# A look at mean nearest-neighbour distance, effective hole mass and effective electron mass in crystals that contain aluminium

For 13 crystals that contain aluminium, we calculated the mean nearest-neighbour distance, effective hole mass and effective electron mass with rev-vdW-DF2, using VASP, and gathered the results in the table. The average atomic mass comes from the chemical formula rather than from the calculations.

```
crystal,structure,mean nearest-neighbour distance (Å),mean atomic mass (u),hole mass (mₑ),electron mass (mₑ)
AlSnTe3,P-31m,2.801,105.7,0.5,0.077
AlInTeSe,P3m1,2.663,87.1,0.3,0.112
GaAlN2,P3m1,1.912,31.2,0.6,0.212
AlGaIn2Te4,P3m1,2.715,104.6,0.2,0.272
AlB5P3N3,P-6m2,1.743,18.0,0.2,0.331
AlBP2,Pmm2,1.971,24.9,0.5,0.428
Al8Te2Se3S3,Cm,2.443,50.3,0.6,0.452
Al4TeSe2S,P3m1,2.487,53.2,0.3,0.470
AlB3P2N2,Pmm2,1.609,18.7,0.4,0.520
AlGa2B3N6,R3,1.563,23.6,1.2,0.520
AlB3SbN3,Imm2,1.595,27.9,0.5,0.566
YAlBN3,P3m1,1.846,28.1,2.3,0.606
Al2B3PN4,Cm,1.543,17.3,0.4,0.772
```

There is a clear tendency here for a larger mean nearest-neighbour distance to come with a smaller effective electron mass. Al4TeSe2S and GaAlN2 go against this trend. Al4TeSe2S has the larger mean nearest-neighbour distance (2.487 Å against 1.912 Å), yet its effective electron mass is larger, at 0.470 mₑ against 0.212 mₑ. The same thing happens with YAlBN3 and AlGa2B3N6. With 1.846 Å, YAlBN3 has the larger mean nearest-neighbour distance of the two (AlGa2B3N6 has 1.563 Å), and still its effective electron mass is larger, at 0.606 mₑ against 0.520 mₑ for AlGa2B3N6. Among the 7 crystals that contain boron, the mean effective electron mass is 0.535 mₑ. The remaining crystals average 0.266 mₑ. Of all the crystals here, Al2B3PN4 has the largest effective electron mass (0.772 mₑ) and AlSnTe3 the smallest (0.077 mₑ). Whether all of these crystals can be made remains an open question that calculations of this kind do not answer, and some exist only on paper.